For each of 9 crystals that contain calcium, the minimum direct gap and density were calculated with PBEsol, using VASP, and are entered in the table.

| crystal | structure | minimum direct gap (eV) | density (g/cm³) |
|---|---|---|---|
| CaInTlN2 | Cm | 0.3 | 7.980 |
| CaZn2AsP | P3m1 | 0.7 | 4.722 |
| BaCaCl2F2 | R3m | 5.6 | 3.351 |
| Ca3ZrHfO7 | I4mm | 3.5 | 5.016 |
| CaBrCl | P2/m | 4.7 | 2.855 |
| Ca3HfTiO7 | I4mm | 2.0 | 4.933 |
| Ca3ZrTi2O9 | P-3m1 | 2.4 | 4.075 |
| SrCaH4 | Pmn2_1 | 3.5 | 2.834 |
| CaHgSeO | P3m1 | 0.2 | 6.023 |

Most crystals with a higher density have a smaller minimum direct gap, but the trend is not strict. The trend fails for BaCaCl2F2 and SrCaH4. Although the density of BaCaCl2F2 is higher (3.351 g/cm³, against 2.834 g/cm³), its minimum direct gap is larger, at 5.6 eV against 3.5 eV. BaCaCl2F2 has the largest minimum direct gap, at 5.6 eV. CaHgSeO has the smallest, at 0.2 eV.